Band gap and density of crystals of space group P3m1 that contain sulfur

VASP was used to calculate band gap and density at the PBEsol level for 14 crystals of space group P3m1 that contain sulfur, and the table reports the values obtained.

```
crystal       band gap (eV)  density (g/cm³)
Hg6TeS5                 0.0             7.66
Zr4Hf2CS5               0.0             7.55
CdHg3S4                 0.0             6.90
Zn2Hg2TeSe2S            0.0             6.77
CdPbSeS                 0.9             5.71
ZrHfTiS6                0.0             5.38
Cd6TeSeS4               0.0             5.21
MgCdHgS3                0.7             4.95
Zn3Cd3TeS5              0.0             4.89
Zn6TeS5                 0.2             4.57
InBiS2                  1.0             4.51
Mg2Cd2SeS3              1.7             3.79
Mg6Se5S                 2.6             3.11
Mg4Se3S                 2.7             3.02
```

The largest value of density is found for Hg6TeS5, the smallest for Mg4Se3S. The two values are 7.66 g/cm³ and 3.02 g/cm³. Crystals with a higher density mostly have a smaller band gap.

CdPbSeS and Zn3Cd3TeS5 deviate from this tendency. CdPbSeS has the higher density of the two (5.71 g/cm³ against 4.89 g/cm³), yet its band gap is larger than that of Zn3Cd3TeS5 (0.9 eV against 0.0 eV). Averaged over the 4 crystals that contain magnesium, the density is 3.72 g/cm³. Averaged over the rest, it is 5.92 g/cm³.